Recorded below are the distance to the site's neighbours and change in volume per atom of 11 point defects in crystals that contain niobium. Every value was calculated with PET-OMAD-S using UPET.

| crystal | crystal structure | defect | mean distance to neighbours (Å) | change in volume (%) |
|---|---|---|---|---|
| Nb3In | Pm-3n | Hf-doped, cell of 32 atoms | 3.09 | 0.6 |
| NbC | rock salt | 12.5% Cl | 2.46 | 6.0 |
| ZrHfNb2O8 | P-4m2 | 6.25% H | 2.09 | -1.1 |
| TiNbAl6 | C2/m | 8.33% Zn | 2.79 | -0.5 |
| NbCo3 | Cu3Au type | Zr-doped, cell of 32 atoms | 2.58 | 0.7 |
| TaNbC | Cm | 16.7% P | 2.36 | 4.9 |
| Hf3Nb2C5 | R-3m | 16.7% Sc | 2.31 | 0.0 |
| NbVW2 | P2/m | 25% Re | 2.71 | -1.1 |
| NbSb2 | C2/m | 16.7% W | 2.89 | -1.0 |
| Zr2Hf5NbN8 | Pm | 12.5% O | 2.34 | 0.2 |
| Nb5Ge3 | I4/mcm | 16.7% Bi | 2.80 | 4.3 |

For the 3 crystals that contain carbon, the mean change in volume per atom comes to 3.6 %. The remaining crystals average 0.3 %. Ordering the crystals by change in volume per atom does not bring the distance to the site's neighbours into any recognisable order.